The following table gives 7 films that contain cobalt together with their density of states near the Fermi level, surface energy and mean nearest-neighbour distance, as obtained from PBE calculations run in CP2K 2026.2.

```
crystal         crystal structure    film  DOS within 0.2 eV of the Fermi level (states/eV per atom)  surface energy (J/m²)  mean nearest-neighbour distance (Å)
CoAuAs2(10-10)              P-3m1   6.7 Å                                                       0.76                    0.6                                 2.43
CoPtSi4(101)               P4/mmm  12.8 Å                                                       0.27                    1.1                                 2.35
HfCo2Si2(100)              I4/mmm   5.6 Å                                                       1.07                    2.7                                 2.33
CoSi2(110)               fluorite   7.6 Å                                                       0.73                    1.7                                 2.32
CoWP(010)                    Pnma   7.5 Å                                                       0.96                    2.5                                 2.29
CoNiSi2(100)                 P2_1   8.8 Å                                                       0.60                    2.0                                 2.28
Co2C(001)                    Pnnm   5.7 Å                                                       1.65                    2.8                                 1.85
```

If you sort the table by density of states near the Fermi level, you will find that a higher density of states near the Fermi level generally means a higher surface energy. One exception is worth pointing out: CoAuAs2(10-10) has a higher density of states near the Fermi level than CoNiSi2(100) (0.76 states/eV per atom against 0.60 states/eV per atom), but its surface energy is lower, 0.6 J/m² compared with 2.0 J/m². It helps to split the table in two. Of the crystals, 4 contain silicon, and their mean density of states near the Fermi level is 0.67 states/eV per atom, whereas the other crystals have a mean of 1.12 states/eV per atom.